## Ionisation energy, electron affinity and band gap for a set of films that contain tellurium

This table gives calculated values of the ionisation energy, electron affinity and band gap for 7 films that contain tellurium. The calculations used PBEsol as implemented in SIESTA. The calculations start from structures that had already been relaxed with LDA.

| crystal | crystal structure | film | ionisation energy (eV) | electron affinity (eV) | band gap (eV) |
|---|---|---|---|---|---|
| CdHgTeSe(11-20) | P3m1 | 6.6 Å | 5.410 | 3.77 | 1.64 |
| Zn5TeSe4(11-20) | R3m | 8.0 Å | 5.598 | 3.44 | 2.16 |
| CdPbTe2(11-20) | R-3m | 8.7 Å | 4.661 | 4.19 | 0.47 |
| Ge5Te4S(010) | Cm | 4.1 Å | 4.470 | 3.94 | 0.53 |
| Sc2GeTe3Se(010) | Imm2 | 5.7 Å | 4.435 | 4.12 | 0.32 |
| CdTe(110) | zinc blende | 4.5 Å | 5.327 | 3.02 | 2.30 |
| GaAuTe2(11-20) | P3m1 | 4.4 Å | 5.218 | 3.74 | 1.48 |

Of the crystals in the table, Zn5TeSe4(11-20) has the highest ionisation energy at 5.598 eV, and Sc2GeTe3Se(010) has the lowest, at 4.435 eV. Crystals with a higher ionisation energy tend to have a larger band gap as well. The trend does not hold everywhere. Compared with CdTe(110), CdHgTeSe(11-20) has a higher ionisation energy (5.410 eV against 5.327 eV), but its band gap is smaller (1.64 eV against 2.30 eV).